Using VASP, the density, mean nearest-neighbour distance and formation energy were calculated at the rev-vdW-DF2 level for 9 crystals of space group P-3m1, and the values are summarised in the following table.

```
crystal    density (g/cm³)  mean nearest-neighbour distance (Å)  formation energy (eV/atom)
Ga2Sn2O5               6.6                                2.185                       -1.37
TiMo2Se6               6.4                                2.554                       -0.67
TiWTe3S                7.3                                2.643                       -0.52
TaSnSe4                7.1                                2.669                       -0.51
Ga4GeTe6S              6.1                                2.775                       -0.18
Sn3Te2Se4              6.1                                2.814                       -0.24
Mo2SnTe6               7.3                                2.853                       -0.01
In2Pb2Se5              7.0                                2.883                       -0.50
PtSn4Te10              7.2                                2.980                       -0.18
```

Broadly speaking, the mean nearest-neighbour distance follows the formation energy: where one is higher, the other is usually larger. Ga4GeTe6S and In2Pb2Se5 depart from this pattern: with -0.18 eV/atom against -0.50 eV/atom, Ga4GeTe6S has the higher formation energy, yet its mean nearest-neighbour distance of 2.775 Å is smaller than the 2.883 Å found for In2Pb2Se5. Values of the mean nearest-neighbour distance range from 2.185 Å for Ga2Sn2O5 to 2.980 Å for PtSn4Te10.